We ran PBEsol in Quantum ESPRESSO on 19 crystals that contain phosphorus. What came out is the Debye temperature and phonon-limited electron mobility at 300 K you see in the table. The mobility also draws on other calculations: HSE06 bands from VASP, and GGA electron–phonon couplings from Quantum ESPRESSO. One thing to keep in mind. These calculations do not tell us whether every one of these crystals can be made. Some exist only on paper.

```
crystal    structure  elastic Debye temperature (K)  electron mobility at 300 K (cm²/(V s))
B3P2N           Imm2                         1196.8                                     583
AlB2PN2        I-4m2                         1124.4                                     513
Al3AsP2         P3m1                          469.8                                     497
AlBPN           P3m1                          905.5                                     349
B2SbP            R3m                          629.9                                     570
GaBP2          P-4m2                          617.8                                    1198
InB2PN2        I-4m2                          723.9                                     260
GaP      zinc blende                          434.1                                     279
AlInP2         P-4m2                          375.0                                     308
B3PN2          I-4m2                         1452.1                                     493
Li3P           Fm-3m                          682.3                                      94
GaBP2            R3m                          607.1                                     486
InP      zinc blende                          293.1                                    3654
AlP      zinc blende                          535.9                                     525
LiPN2          I-42d                          903.4                                     283
AlBP2            R3m                          689.6                                     460
InBSbP           R3m                          349.5                                     283
GaBP2           P3m1                          610.6                                     473
GaInP2           R3m                          347.9                                    2187
```

Which crystal has the highest phonon-limited electron mobility at 300 K? That's InP, at 3654 cm²/(V s). The lowest belongs to Li3P, at 94 cm²/(V s). Compare the phonon-limited electron mobility at 300 K with the Debye temperature. There's no clear pattern in this table.